Table of work function, density of states near the Fermi level and surface energy for films with (11-20) faces

This table gives work function, density of states near the Fermi level and surface energy for 9 films with (11-20) faces, all values calculated with PBEsol in VASP.

| crystal | crystal structure | film | work function (eV) | DOS within 0.2 eV of the Fermi level (states/eV per atom) | surface energy (J/m²) |
|---|---|---|---|---|---|
| ZrHfC2(11-20) | R-3m | 9.8 Å | 3.4 | 0.3 | 3.7 |
| ZrHfCN(11-20) | P3m1 | 4.8 Å | 3.5 | 0.6 | 3.1 |
| CoCu(11-20) | R-3m | 6.2 Å | 4.6 | 1.0 | 2.3 |
| TiAl(11-20) | WC type | 10.0 Å | 3.5 | 0.8 | 1.6 |
| CoCuSi4(11-20) | R-3m | 5.8 Å | 5.0 | 0.5 | 1.5 |
| Ti2SeS(11-20) | P-6m2 | 8.2 Å | 3.8 | 0.9 | 1.3 |
| Y2Sc2Si3(11-20) | P-6m2 | 9.4 Å | 3.7 | 0.8 | 1.1 |
| NiPdBi2(11-20) | P-3m1 | 4.2 Å | 3.9 | 0.5 | 0.7 |
| SnTeSe(11-20) | P3m1 | 6.2 Å | 5.0 | 0.3 | 0.4 |

Across the table, surface energy does not follow density of states near the Fermi level in any evident way.